### Crystals of space group P31m that contain nitrogen: band gaps

For 12 crystals of space group P31m that contain nitrogen, we calculated band gaps with HSE06, using VASP. The results are given in the following table. The geometries were taken from an earlier relaxation with r2SCAN. Unlike the other columns, the mean atomic mass is taken from the formula and not from the calculations.

<table>
<tr><th>crystal</th><th>band gap (eV)</th><th>mean atomic mass (u)</th></tr>
<tr><td>Al6As5N</td><td>1.6</td><td>45.9</td></tr>
<tr><td>Sc3Al3GaB5N12</td><td>3.4</td><td>21.2</td></tr>
<tr><td>Al3B3Sb2PN3</td><td>0.3</td><td>35.8</td></tr>
<tr><td>Sc3Al3In5BN12</td><td>2.1</td><td>40.4</td></tr>
<tr><td>In6As5N</td><td>0.0</td><td>89.8</td></tr>
<tr><td>Ga6As5N</td><td>0.5</td><td>67.2</td></tr>
<tr><td>Al6AsN5</td><td>4.0</td><td>25.6</td></tr>
<tr><td>In6AsN5</td><td>0.4</td><td>69.5</td></tr>
<tr><td>Sc3Al3Ga5BN12</td><td>3.5</td><td>31.0</td></tr>
<tr><td>In6Sb5N</td><td>0.0</td><td>109.3</td></tr>
<tr><td>In6P5N</td><td>0.7</td><td>71.5</td></tr>
<tr><td>YIn5N6</td><td>1.4</td><td>62.3</td></tr>
</table>

The mean atomic mass and the band gap tend to move in opposite directions: a higher mean atomic mass usually comes with a smaller band gap. An exception is found in In6P5N and Al3B3Sb2PN3. The mean atomic mass is 71.5 u for In6P5N and 35.8 u for Al3B3Sb2PN3, so In6P5N has the higher mean atomic mass, while its band gap, 0.7 eV, is larger than that of Al3B3Sb2PN3, 0.3 eV. Calculations of this kind do not show whether all of these crystals can be made, and some of them exist only on paper.